Each row of the table is one of 15 films that contain copper. The columns give the mean nearest-neighbour distance and surface energy. These are results of MEAM calculations in LAMMPS 22 Jul 2025.

<table>
<tr><th>crystal</th><th>crystal structure</th><th>film</th><th>mean nearest-neighbour distance (Å)</th><th>surface energy (J/m²)</th></tr>
<tr><td>Cu2Pt(100)</td><td>C2/m</td><td>4.0 Å</td><td>2.527</td><td>2.0</td></tr>
<tr><td>CuPt(11-20)</td><td>R-3m</td><td>4.1 Å</td><td>2.506</td><td>1.9</td></tr>
<tr><td>Ni3Cu(100)</td><td>I4/mmm</td><td>7.1 Å</td><td>2.469</td><td>1.7</td></tr>
<tr><td>Co2Cu(100)</td><td>C2/m</td><td>9.0 Å</td><td>2.422</td><td>1.7</td></tr>
<tr><td>CuPt3(110)</td><td>Pmmm</td><td>4.5 Å</td><td>2.644</td><td>1.7</td></tr>
<tr><td>NiCu(11-20)</td><td>R-3m</td><td>7.5 Å</td><td>2.452</td><td>1.7</td></tr>
<tr><td>Cu3Pt(010)</td><td>C2/m</td><td>4.1 Å</td><td>2.457</td><td>1.6</td></tr>
<tr><td>CoCu3(11-20)</td><td>R-3m</td><td>3.7 Å</td><td>2.421</td><td>1.6</td></tr>
<tr><td>Ni2Cu3(110)</td><td>I4/mmm</td><td>7.0 Å</td><td>2.475</td><td>1.5</td></tr>
<tr><td>CoCu4(100)</td><td>C2/m</td><td>7.3 Å</td><td>2.495</td><td>1.4</td></tr>
<tr><td>NiCu6(001)</td><td>C2/m</td><td>22.5 Å</td><td>2.517</td><td>1.4</td></tr>
<tr><td>Cu3Pd(111)</td><td>Cu3Au type</td><td>10.6 Å</td><td>2.526</td><td>1.3</td></tr>
<tr><td>Cu5Pt(010)</td><td>Cmmm</td><td>16.1 Å</td><td>2.559</td><td>1.3</td></tr>
<tr><td>NiCu3(111)</td><td>Cu3Au type</td><td>6.1 Å</td><td>2.497</td><td>1.2</td></tr>
<tr><td>NiCu2(110)</td><td>fluorite</td><td>11.4 Å</td><td>2.360</td><td>1.0</td></tr>
</table>

The largest mean nearest-neighbour distance in the table belongs to CuPt3(110), at 2.644 Å. The smallest belongs to NiCu2(110), at 2.360 Å. For these crystals, knowing the mean nearest-neighbour distance does not help to guess the surface energy. Cu2Pt(100) and Cu3Pd(111) have nearly the same mean nearest-neighbour distance: 2.527 Å and 2.526 Å. Their surface energies differ clearly: 2.0 J/m² and 1.3 J/m².